### Minimum direct gap, ionisation energy and electron affinity in films with (11-20) faces

The table lists the minimum direct gap, ionisation energy and electron affinity of 7 films with (11-20) faces, all calculated with PBE+D3(BJ) in GPAW. PBEsol supplies the relaxed structures on which these calculations rest.

| crystal | crystal structure | film | minimum direct gap (eV) | ionisation energy (eV) | electron affinity (eV) |
|---|---|---|---|---|---|
| SrCaO2(11-20) | P-6m2 | 8.5 Å | 0.956 | 2.34 | 1.388 |
| LiSbTe2(11-20) | R-3m | 4.3 Å | 1.505 | 4.38 | 3.156 |
| SiGe2Sn(11-20) | R3m | 8.2 Å, H-capped | 1.241 | 4.43 | 3.310 |
| Ga2AsN(11-20) | R3m | 3.6 Å | 0.849 | 4.56 | 3.920 |
| SiGe2Pb(11-20) | R3m | 4.2 Å | 0.652 | 4.60 | 4.241 |
| MgZn2Te3(11-20) | P3m1 | 8.7 Å | 2.066 | 5.39 | 3.329 |
| SrBiSbO6(11-20) | P312 | 5.4 Å | 1.310 | 6.42 | 5.109 |

Where the electron affinity is larger, the ionisation energy tends to be higher too. Compare Ga2AsN(11-20) and MgZn2Te3(11-20). The electron affinity of Ga2AsN(11-20) is larger, 3.920 eV against 3.329 eV, but its ionisation energy is lower: 4.56 eV against 5.39 eV. The electron affinity is largest for SrBiSbO6(11-20) and smallest for SrCaO2(11-20): 5.109 eV against 1.388 eV.